**Tabulated net spin moments per atom of crystals that contain copper**

For 8 crystals that contain copper, the net spin moments per atom were calculated with PBE in VASP 6.6.1. The results are given in the following table. The crystal structures used here had previously been relaxed with PBEsol. Unlike the other columns, the mean atomic mass derives from the chemical formula alone.

```
crystal     structure  mean atomic mass (u)  net moment per atom (μB)
LiCuO2           R-3m                 25.62                       0.5
Co3Cu            R-3m                 60.09                       1.2
CoCu2SnSe4      I-42m                 77.58                       0.3
Cr2AlCuS6          R3                 38.69                       0.4
CoCu4            I4/m                 62.62                       0.0
FeCuBr4          Cmmm                 73.17                       0.7
Co5CuO8         F-43m                 34.73                       0.3
Cr2CuO4        spinel                 33.08                       0.7
```

The net spin moment per atom ranges from 0.0 μB for CoCu4 to 1.2 μB for Co3Cu. Comparing net spin moment per atom with mean atomic mass across the table does not reveal a consistent trend.